Below are density, mean nearest-neighbour distance and band gap for 9 crystals of space group I-42m that contain selenium. These are calculated values, obtained with PBE in VASP 6.6.1.

```
crystal     density (g/cm³)  mean nearest-neighbour distance (Å)  band gap (eV)
Cu2HgSnSe4             6.17                                2.502            0.0
CaZrAl2Se6             4.80                                2.611            0.0
In2CuAgSe4             5.49                                2.521            0.0
Zr2HfTiSe8             6.01                                2.586            0.3
CdCu2SnSe4             5.50                                2.499            0.0
ZnCu2GeSe4             5.33                                2.434            0.0
Zn4TeSe2S              5.00                                2.440            1.2
LiZn2InSe4             4.69                                2.518            1.4
Ga2FeSe4               4.86                                2.445            0.0
```

The mean nearest-neighbour distance ranges from 2.434 Å for ZnCu2GeSe4 to 2.611 Å for CaZrAl2Se6. Knowing the mean nearest-neighbour distance of a crystal here says little about its band gap. In2CuAgSe4 and LiZn2InSe4 are close in mean nearest-neighbour distance (2.521 Å, 2.518 Å) but not in band gap (0.0 eV, 1.4 eV).